### Computed formation energy and transverse speed of sound, crystals that contain gallium

The table lists the formation energy and transverse speed of sound of 10 crystals that contain gallium, calculated with PET-MAD-S 1.6 in UPET.

```json
[
  {"crystal": "GaIn3Sb4", "structure": "Pmm2", "formation energy (eV/atom)": -0.2280, "transverse speed of sound (km/s)": 2.01},
  {"crystal": "AlGaBiN", "structure": "Pmm2", "formation energy (eV/atom)": -0.1275, "transverse speed of sound (km/s)": 2.02},
  {"crystal": "Al2GaInSb4", "structure": "Amm2", "formation energy (eV/atom)": -0.2331, "transverse speed of sound (km/s)": 2.22},
  {"crystal": "Al2GaInSb4", "structure": "P-4m2", "formation energy (eV/atom)": -0.2390, "transverse speed of sound (km/s)": 2.25},
  {"crystal": "Al2Ga2InSb5", "structure": "R3m", "formation energy (eV/atom)": -0.2340, "transverse speed of sound (km/s)": 2.25},
  {"crystal": "Al5GaSb5As", "structure": "Pmm2", "formation energy (eV/atom)": -0.3012, "transverse speed of sound (km/s)": 2.59},
  {"crystal": "Al6GaAs6P", "structure": "Cm", "formation energy (eV/atom)": -0.6055, "transverse speed of sound (km/s)": 3.30},
  {"crystal": "ScAl3Ga4P8", "structure": "Fmm2", "formation energy (eV/atom)": -0.6491, "transverse speed of sound (km/s)": 3.31},
  {"crystal": "Al2Ga3As3N2", "structure": "Imm2", "formation energy (eV/atom)": -0.4417, "transverse speed of sound (km/s)": 3.43},
  {"crystal": "Sc2AlGaN4", "structure": "I4/mmm", "formation energy (eV/atom)": -1.4478, "transverse speed of sound (km/s)": 5.71}
]
```

As a rule, the formation energy is lower for the crystals whose transverse speed of sound is higher. One exception is AlGaBiN against GaIn3Sb4: AlGaBiN has the higher transverse speed of sound (2.02 km/s against 2.01 km/s), yet its formation energy is higher (-0.1275 eV/atom against -0.2280 eV/atom). Sc2AlGaN4 has the highest transverse speed of sound in the table, 5.71 km/s, and GaIn3Sb4 the lowest, 2.01 km/s.